Computed mean nearest-neighbour distance and maximum zone-centre phonon frequency without LO shift for a set of crystals that contain zinc

The table lists the mean nearest-neighbour distance and maximum zone-centre phonon frequency without LO shift of 10 crystals that contain zinc, calculated with SevenNet-l3i5 in SevenNet. Unlike the other columns, the mean atomic mass is fixed by the formula and was not calculated.

| crystal | structure | mean atomic mass (u) | mean nearest-neighbour distance (Å) | max. phonon at Γ, no LO shift (cm⁻¹) |
|---|---|---|---|---|
| Zn2Al2O5 | P6_3/mmc | 29 | 1.94 | 709 |
| LaZn2Al2 | P-3m1 | 65 | 2.65 | 253 |
| ZnCoTe2 | P-3m1 | 95 | 2.67 | 141 |
| MgZnSn2O6 | R3 | 42 | 2.06 | 597 |
| Zn2Cd2TeS3 | Pmmm | 72 | 2.66 | 249 |
| Mg5Zn2Se7 | Immm | 58 | 2.72 | 248 |
| ZnCdTe2 | P3m1 | 108 | 2.74 | 158 |
| Ca3ZnO4 | Pmm2 | 31 | 2.18 | 493 |
| ZnAlInO4 | R3m | 39 | 1.97 | 645 |
| Zn2Si2C3 | R3m | 32 | 1.92 | 830 |

On the whole, the mean nearest-neighbour distance tends to be smaller where the maximum zone-centre phonon frequency without LO shift is higher. The tendency does not hold for Mg5Zn2Se7 and ZnCoTe2. Although Mg5Zn2Se7 has a higher maximum zone-centre phonon frequency without LO shift (248 cm⁻¹, against 141 cm⁻¹ for ZnCoTe2), its mean nearest-neighbour distance of 2.72 Å is larger than the 2.67 Å of ZnCoTe2. Among the 3 crystals that contain tellurium, the maximum zone-centre phonon frequency without LO shift averages 183 cm⁻¹. Among the remaining crystals it averages 539 cm⁻¹. The highest maximum zone-centre phonon frequency without LO shift here belongs to Zn2Si2C3 (830 cm⁻¹), and the lowest to ZnCoTe2 (141 cm⁻¹).